Here I have collected basal-plane Drude plasma energy and formation energy for 12 crystals of three elements. All values were calculated with PBE+D3(BJ), using VASP.

```
crystal          basal-plane Drude plasma energy (eV)  formation energy (eV/atom)
NbMoSe4 (P-6m2)                                   2.5                      -0.754
V2TeSe3 (P3m1)                                    3.5                      -0.587
TaWSe4 (P-6m2)                                    2.4                      -0.667
PdTeSe (P3m1)                                     5.7                      -0.334
ZrPtSe4 (P-3m1)                                   1.7                      -0.854
ReSnSe4 (P-6m2)                                   2.6                      -0.056
WSnSe4 (P-6m2)                                    2.4                      -0.222
ZrNbSe4 (P-3m1)                                   3.5                      -1.051
TaSnSe4 (P-6m2)                                   2.7                      -0.417
MoSnSe4 (P-6m2)                                   2.1                      -0.289
TaMoSe4 (P-6m2)                                   2.4                      -0.729
PtTeSe (P3m1)                                     4.2                      -0.384
```

The highest basal-plane Drude plasma energy in the table belongs to PdTeSe (5.7 eV), the lowest to ZrPtSe4 (1.7 eV). Formation energy and basal-plane Drude plasma energy do not appear to be connected in any clear way here. For the 3 entries that contain tellurium, the mean basal-plane Drude plasma energy is 4.5 eV. The remaining entries give 2.5 eV.